In the table, 18 crystals of two elements are listed together with their densities of states near the Fermi level, obtained from LDA calculations performed in Quantum ESPRESSO. The geometries were taken from an earlier relaxation with PBE. Mean atomic masses were derived from the formulas and are not outputs of the calculations.

```
crystal   structure  DOS within 0.2 eV of the Fermi level (states/eV per atom)  mean atomic mass (u)
Li2F      CdI2 type                                                       0.14                 10.96
VO2          rutile                                                       0.62                 27.65
PtRu4         P-3m1                                                       0.98                119.87
TaMo4          Fmmm                                                       0.53                112.95
In2O          Pn-3m                                                       0.59                 81.88
Fe3Ni2       P4/mmm                                                       1.45                 56.98
FeNi3    Cu3Au type                                                       0.76                 57.98
NbSi2        P6_222                                                       0.37                 49.69
NbAl        WC type                                                       0.71                 59.94
FeCo2        I4/mmm                                                       0.82                 57.90
Li3In2         R-3m                                                       0.22                 50.09
FeN       NiAs type                                                       0.62                 34.93
TaW2           Fmmm                                                       0.46                182.88
MoN       NiAs type                                                       0.48                 54.98
Au7Pt         Fm-3m                                                       0.30                196.73
TiMo4          Fmmm                                                       0.82                 86.33
Ti3Sn    Cu3Au type                                                       1.45                 65.58
NbMo2          Fmmm                                                       0.55                 94.94
```

For Fe3Ni2 and FeCo2, the mean atomic masses agree closely (56.98 u and 57.90 u), while the density of states near the Fermi level is 1.45 states/eV per atom for the first and 0.82 states/eV per atom for the second. No clear relation between mean atomic mass and density of states near the Fermi level is apparent in this table.